Here we compare lattice parameter a and band gap on the k-point mesh for 9 crystals of space group P6_3/mmc that contain fluorine. The values come from calculations with PBE+U, run in VASP. A gap below 0.1 eV counts as zero. One column is different. The mean atomic mass comes from the formula, not from the calculations.

| crystal | a (Å) | mean atomic mass (u) | gap on the k-point mesh (eV) |
|---|---|---|---|
| Cs3Co2F9 | 6.42 | 49 | 1.9 |
| CsNiF3 | 6.34 | 50 | 5.6 |
| CsRb2Co2F9 | 6.27 | 42 | 1.8 |
| Cs3ZnFe2F9 | 6.26 | 50 | 3.2 |
| Cs3MgFe2F9 | 6.22 | 47 | 4.2 |
| Cs3FeNi2F9 | 6.19 | 50 | 3.9 |
| Rb3Co2F9 | 6.13 | 39 | 1.8 |
| Rb3MgNi2F9 | 5.92 | 38 | 5.8 |
| K3Co2F9 | 5.92 | 29 | 1.8 |

Lattice parameter a and mean atomic mass tend to move together. Where the lattice parameter a is larger, the mean atomic mass is mostly higher. One exception is CsRb2Co2F9 compared with Cs3FeNi2F9. The lattice parameter a of CsRb2Co2F9 is larger (6.27 Å against 6.19 Å). Its mean atomic mass, 42 u, is still lower than the 50 u of Cs3FeNi2F9. In the series K3Co2F9 5.92 Å, Rb3Co2F9 6.13 Å, Cs3Co2F9 6.42 Å, only one element is replaced, down the same group. The lattice parameter a grows step by step.